HSE06 calculations in the unnamed code gave the surface energy, mean nearest-neighbour distance, band gap and ionisation energy listed here for 14 films that contain gallium.

| crystal | crystal structure | film | surface energy (J/m²) | mean nearest-neighbour distance (Å) | band gap (eV) | ionisation energy (eV) |
|---|---|---|---|---|---|---|
| TaGaO4(010) | P2/c | 16.7 Å | 1.38 | 1.9032 | 4.964 | 8.7 |
| NbGaO4(001) | P2/c | 12.4 Å | 1.30 | 1.8878 | 4.291 | 7.9 |
| GaBiTeO6(11-20) | P312 | 10.4 Å | 1.04 | 1.9257 | 3.577 | 7.8 |
| Ga2O3(100) | Pbcn | 7.4 Å | 1.16 | 1.8852 | 4.181 | 7.5 |
| SrAlGaSe4(101) | P4/nbm | 7.2 Å | 0.57 | 2.4367 | 2.919 | 6.3 |
| Zn2GaNO2(100) | Cmc2_1 | 14.4 Å | 0.82 | 1.9145 | 2.770 | 6.3 |
| ZnGaAgSe3(010) | Cm | 6.0 Å | 0.31 | 2.4161 | 2.482 | 6.2 |
| Ga2In2Te5S(010) | Cm | 4.2 Å | 0.16 | 2.5628 | 2.011 | 6.1 |
| Al2Ga3SbP4(11-20) | R3m | 3.9 Å | 0.57 | 2.3221 | 2.535 | 6.0 |
| GaAg2BS4(100) | I-4 | 5.5 Å | 0.46 | 2.0918 | 2.583 | 5.9 |
| GaCdSbSe(11-20) | R3m | 6.5 Å | 0.42 | 2.5392 | 1.525 | 5.5 |
| GaBiO3(001) | Pcca | 19.8 Å | 1.37 | 1.9007 | 3.048 | 5.4 |
| GaAlSb2(110) | I-42d | 17.4 Å | 0.59 | 2.6529 | 1.161 | 5.0 |
| Ga2GeTe(110) | I-42d | 12.6 Å | 0.56 | 2.5155 | 1.120 | 4.9 |

Where the band gap is larger, the mean nearest-neighbour distance tends to be smaller. Compare TaGaO4(010) and Ga2O3(100): the band gap is 4.964 eV against 4.181 eV, so larger for TaGaO4(010), but the mean nearest-neighbour distance of TaGaO4(010), 1.9032 Å, is larger than the 1.8852 Å of Ga2O3(100).